**Films with (100) faces: electron affinity, ionisation energy and minimum direct gap**

The electron affinity, ionisation energy and minimum direct gap shown here for 9 films with (100) faces are calculated values. VASP was used, with LDA as the method. All structures had been relaxed beforehand, with PBE.

```
crystal	crystal structure	film	electron affinity (eV)	ionisation energy (eV)	minimum direct gap (eV)
Na4ZrCO6(100)	C2	9.3 Å	1.765	4.68	3.088
YScAlN3(100)	C2/m	9.6 Å	2.657	3.51	0.851
ZrO2(100)	P4_2/nmc	5.4 Å	2.734	5.32	2.590
SiO2(100)	P4_32_12	7.6 Å	2.974	8.35	5.372
Al2O3(100)	C2/m	17.4 Å	3.060	7.17	4.320
ScGaO3(100)	C2/m	12.7 Å	3.549	6.85	3.304
AlB2N3(100)	Imm2	8.2 Å	3.615	5.96	2.571
CO2(100)	P4_12_12	4.1 Å	3.706	8.36	4.728
AlGaO3(100)	C2/m	11.9 Å	4.474	7.47	3.025
```

When the crystals are compared by ionisation energy, those with the higher values are mostly found to have a larger minimum direct gap too. This does not hold for every pair. AlB2N3(100) has a higher ionisation energy than Na4ZrCO6(100) (5.96 eV against 4.68 eV), but a smaller minimum direct gap (2.571 eV against 3.088 eV). The highest ionisation energy in the table is found for CO2(100) (8.36 eV), the lowest for YScAlN3(100) (3.51 eV).